### Crystals that contain oxygen with their computed density, band gap, maximum zone-centre phonon frequency without LO shift and volume per atom

The table below lists the density, band gap, maximum zone-centre phonon frequency without LO shift and volume per atom of 6 crystals that contain oxygen. All values were calculated with PBEsol in Quantum ESPRESSO 7.5. As a rule, measured band gaps are larger than those obtained with PBEsol.

| crystal | density (g/cm³) | band gap (eV) | max. phonon at Γ, no LO shift (cm⁻¹) | volume per atom (Å³) |
|---|---|---|---|---|
| ZrO2 (fluorite) | 6.3 | 3.33 | 567 | 10.82 |
| SrAgO2 (P4/mmm) | 6.5 | 0.00 | 568 | 14.53 |
| SrTaO3 (cubic perovskite) | 8.1 | 0.00 | 647 | 12.98 |
| LiGaPb2O6 (P-31m) | 8.3 | 0.00 | 660 | 11.78 |
| VAuO3 (R-3) | 8.3 | 0.44 | 752 | 11.82 |
| CdP2O6 (P-31m) | 5.1 | 4.09 | 881 | 9.77 |

Looking down the table, you will see that a smaller volume per atom mostly comes with a larger band gap, although not in every case. There are exceptions, VAuO3 among them. Its band gap (0.44 eV) is larger than that of LiGaPb2O6 (0.00 eV), while its volume per atom (11.82 Å³) is larger than that of LiGaPb2O6 (11.78 Å³).